The table below lists the volume per atom, density, elastic constant C44 and elastic constant C12 of 15 crystals that contain selenium, all calculated with PET-MAD-S 1.6 in UPET 0.3.1.

```
crystal	volume per atom (Å³)	density (g/cm³)	C44 (GPa)	C12 (GPa)
K6NbAsSe8 (R3)	32.1	3.3	8.95	15
Mg3Cd5SeS7 (R3m)	24.8	3.9	14.48	47
MgBeSe2 (R-3m)	17.7	4.5	38.67	74
ZnCdSeS (P3m1)	24.0	5.0	17.22	47
Ge4Te3SeS4 (R3m)	24.2	5.0	13.70	44
K2ZrWSe6 (P4/mmm)	26.9	5.1	20.79	27
La4ZnHgSe8 (I-4)	32.2	5.4	14.41	21
Be2Cd2Te3Se (R3m)	27.0	5.4	20.51	29
CdSe (wurtzite)	28.8	5.5	13.81	38
Zn3Te2Se (I-4m2)	26.5	5.5	35.59	21
Ba2CaWSe6 (I4/m)	28.5	5.7	4.33	39
Cd2SnPb2Se5 (R3m)	26.3	7.3	26.77	43
Hg4TeSeS2 (P3m1)	29.3	7.6	11.60	39
ZnPb2Se3 (P-3m1)	25.6	7.8	23.30	59
HgPbSe2 (R-3m)	26.5	8.8	6.13	52
```

Here the elastic constant C12 and the volume per atom tend to move in opposite directions. A case that runs against it is Hg4TeSeS2, whose elastic constant C12 of 39 GPa exceeds the 21 GPa of Zn3Te2Se, while its volume per atom of 29.3 Å³ is larger than the value for Zn3Te2Se, 26.5 Å³.

Another exception is found when we compare HgPbSe2 with Ge4Te3SeS4. The elastic constant C12 of HgPbSe2 is higher, 52 GPa against 44 GPa, but its volume per atom is larger: 26.5 Å³ for HgPbSe2 and 24.2 Å³ for Ge4Te3SeS4. Of the crystals in the table, MgBeSe2 has the highest elastic constant C12, 74 GPa, and K6NbAsSe8 the lowest, 15 GPa.